Each row of the table is one of 6 crystals of space group R32 that contain sulfur, and the columns give the lattice parameter a, effective electron mass, minimum direct gap and formation energy. These values were obtained by calculation with PBEsol in VASP.

| crystal | a (Å) | electron mass (mₑ) | minimum direct gap (eV) | formation energy (eV/atom) |
|---|---|---|---|---|
| LaYAl2S6 | 6.67 | 0.8 | 1.34 | −1.5452 |
| YAlS3 | 6.46 | 0.7 | 1.80 | −1.5058 |
| Zr2CdHgS6 | 6.61 | 0.4 | 1.17 | −0.9824 |
| AlGaS3 | 6.08 | 0.5 | 1.65 | −0.8302 |
| AlInS3 | 6.32 | 0.1 | 1.71 | −0.8132 |
| GaInS3 | 6.36 | 0.1 | 0.60 | −0.5533 |

Of all the crystals listed, LaYAl2S6 has the largest lattice parameter a and AlGaS3 the smallest lattice parameter a, with 6.67 Å and 6.08 Å. As a rough rule, crystals with a larger lattice parameter a tend to have a lower formation energy. GaInS3 and AlGaS3 run against this tendency. GaInS3 has the larger lattice parameter a of the two (6.36 Å and 6.08 Å), while its formation energy is higher (−0.5533 eV/atom and −0.8302 eV/atom).